The data set covers 7 crystals with the zinc-blende structure. For each of them the table gives the density of states near the Fermi level, density and lattice parameter a, calculated with LAK in VASP 6.6.1.

| crystal | DOS within 0.2 eV of the Fermi level (states/eV per atom) | density (g/cm³) | a (Å) |
|---|---|---|---|
| NaAs | 2.233 | 2.3 | 6.5546 |
| VN | 1.051 | 4.9 | 4.4627 |
| PdSb | 0.772 | 6.6 | 6.1193 |
| TaGe | 0.682 | 8.2 | 5.9105 |
| PtSb | 0.701 | 9.5 | 6.0586 |
| HfN | 0.297 | 10.7 | 4.9181 |
| TaC | 0.300 | 11.2 | 4.8499 |

The density of states near the Fermi level is highest for NaAs, at 2.233 states/eV per atom, and lowest for HfN, at 0.297 states/eV per atom. Crystals with a higher density of states near the Fermi level mostly have a lower density. PtSb has a higher density of states near the Fermi level than TaGe (0.701 states/eV per atom against 0.682 states/eV per atom), yet its density is higher (9.5 g/cm³ against 8.2 g/cm³).